# Table of minimum optical phonon frequency and formation energy for crystals that contain niobium

Listed below are 10 crystals that contain niobium with their minimum optical phonon frequency and formation energy, as calculated with SevenNet-l3i5 in SevenNet.

| crystal | structure | min. optical phonon at Γ (cm⁻¹) | formation energy (eV/atom) |
|---|---|---|---|
| HfNb2Pb3O9 | P4/mmm | -70.4 | -2.13 |
| ZrNbC | R3m | 151.5 | -0.56 |
| NbBiSb2O10 | Pm | -116.3 | -1.35 |
| NbCo3Cu3Ru | P-4m2 | 61.1 | 0.14 |
| TiNbMo | I4mm | 145.1 | -0.11 |
| Nb2Se5 | C2/m | -49.3 | -0.46 |
| Nb4AsP3 | Pmm2 | 79.3 | -0.91 |
| BaZrNbSnO6 | F-43m | -62.6 | -2.53 |
| Zr2NbCN2 | Imm2 | 125.7 | -1.27 |
| Sr2LaNbO6 | P4/mmm | -315.5 | -2.68 |

A higher formation energy mostly went together with a higher minimum optical phonon frequency. An exception was NbCo3Cu3Ru: its formation energy of 0.14 eV/atom was higher than the -0.56 eV/atom of ZrNbC, yet its minimum optical phonon frequency, 61.1 cm⁻¹, was lower than that of ZrNbC, 151.5 cm⁻¹. Of the crystals listed, NbCo3Cu3Ru had the highest formation energy, 0.14 eV/atom, and Sr2LaNbO6 had the lowest formation energy, -2.68 eV/atom. The 4 crystals that contain oxygen had a mean formation energy of -2.17 eV/atom, the others a mean of -0.53 eV/atom.

In the table of phonon frequencies, negative values stood for imaginary frequencies, which showed that the structure was not stable in this form.